Calculated lattice parameter c and lattice parameter b for crystals of space group F222 that contain silicon

We have now calculated the lattice parameter c and lattice parameter b for 16 crystals of space group F222 that contain silicon, using PBE in GPAW 26.7.0, and the results are collected in the table. These calculations don't settle whether each crystal can be made. A few of them exist only on paper so far.

| crystal | c (Å) | b (Å) |
|---|---|---|
| VNiSi2Ge2 | 9.15 | 7.9904 |
| TaNiSi2Ge2 | 9.33 | 8.1660 |
| TiMoSi4 | 8.58 | 8.2810 |
| TiWSi4 | 8.57 | 8.3124 |
| ScVSi4 | 8.64 | 8.3340 |
| TiNbSi4 | 8.63 | 8.3473 |
| TiVSi2Ge2 | 8.61 | 8.3483 |
| HfTiSi4 | 8.79 | 8.4634 |
| TiSiGe | 8.71 | 8.4706 |
| TiPdSi | 8.84 | 8.4722 |
| HfNbSi4 | 8.81 | 8.5089 |
| ZrTiSi4 | 8.79 | 8.5122 |
| ZrNbSi4 | 8.83 | 8.5300 |
| HfWSi4 | 8.67 | 8.5986 |
| HfTiSi2Ge2 | 8.88 | 8.6622 |
| ZrHfSi4 | 8.95 | 8.6683 |

The lattice parameter b ranges from 7.9904 Å for VNiSi2Ge2 up to 8.6683 Å for ZrHfSi4. As far as this table goes, the lattice parameter c and the lattice parameter b look unrelated. For the 5 crystals that contain hafnium, the lattice parameter b comes to 8.5803 Å on average, against 8.3422 Å for the remaining ones.